## A table of crystals of space group P6/mmm with their density and volume per atom

The following table gives the calculated density and volume per atom for each of 12 crystals of space group P6/mmm. All values were obtained with WC in GPAW.

| crystal | density (g/cm³) | volume per atom (Å³) |
|---|---|---|
| VB2 | 5.19 | 7.73 |
| ScC2 | 4.66 | 8.20 |
| MoB2 | 7.51 | 8.66 |
| YB2 | 5.17 | 11.82 |
| ScP2 | 3.64 | 16.26 |
| ScB2 | 3.75 | 9.84 |
| HfB2 | 11.29 | 9.81 |
| LaGa2Pt3 | 13.16 | 18.15 |
| NbB2 | 6.96 | 9.11 |
| LaH2F | 3.87 | 17.17 |
| MgB2 | 2.68 | 9.50 |
| LaCu2 | 7.36 | 20.00 |

No consistent connection between the density and the volume per atom can be discerned in these data. We recall that density equals the mean atomic mass over the volume per atom. If the mass is given in u and the volume in Å³, the factor 1.6605 converts the result to g/cm³. Of the crystals in the table, LaCu2 has the largest volume per atom, at 20.00 Å³, and VB2 the smallest, at 7.73 Å³.